**Maximum atomic spin moment and density of states near the Fermi level for point defects in crystals that contain iron**

This table holds 20 point defects in crystals that contain iron. Its columns give the maximum atomic spin moment and density of states near the Fermi level. All values came from PBE calculations in Quantum ESPRESSO.

```
crystal      crystal structure                                             defect  max. spin moment of an atom (μB)  DOS within 0.4 eV of the Fermi level (states/eV per atom)
FePd3               Cu3Au type                         Zn-doped, cell of 32 atoms                               3.3                                                      0.949
FePd                      R-3m                         Au-doped, cell of 32 atoms                               3.0                                                      0.943
Fe3Co5                    Pmm2                                           8.33% Ru                               2.8                                                      0.934
Fe4Co3Ni                P4/mmm                                           16.7% Cu                               2.8                                                      0.915
FeBr2                        –                                      25% Cu, sheet                               3.6                                                      0.898
Fe                      I4/mmm    6.25% Ni, +3% biaxial strain in the (001) plane                               2.6                                                      0.878
Fe3N                    P6_322                          S-doped, cell of 24 atoms                               2.0                                                      0.878
ZrFe2              cubic Laves                Fe-on-Zr antisite, cell of 24 atoms                               2.9                                                      0.840
FeNiPt2                 P4/mmm                                             25% Cu                               3.2                                                      0.830
Fe2NiPt                   Cmmm                                           12.5% Co                               2.8                                                      0.779
FePt                    P4/mmm  12.5% Au, +1.6% biaxial strain in the (001) plane                               3.0                                                      0.757
Fe3CoB4                     Pm                                            6.25% P                               1.4                                                      0.745
GeFe2O4                 spinel                Fe-on-Ge antisite, cell of 28 atoms                               3.5                                                      0.507
SrFeO2                  P4/mmm                                            6.25% P                               2.8                                                      0.506
CdFeO2                    R-3m                       Cd vacancy, cell of 27 atoms                               3.6                                                      0.464
SrFeCO2                 P4/mmm                         Cr-doped, cell of 30 atoms                               2.2                                                      0.386
Li3FeN2                   Ibam                         Cu-doped, cell of 24 atoms                               0.9                                                      0.381
MnIn2FeO6                P-6m2                       In vacancy, cell of 29 atoms                               2.9                                                      0.226
Ba2FeMoO6                Fm-3m                          W-doped, cell of 40 atoms                               3.6                                                      0.218
Rb4FeSbCl12             P4/mmm         Cl vacancy (site 2 of 4), cell of 35 atoms                               3.7                                                      0.212
```

We looked for a link between maximum atomic spin moment and density of states near the Fermi level. The table showed none that was clear.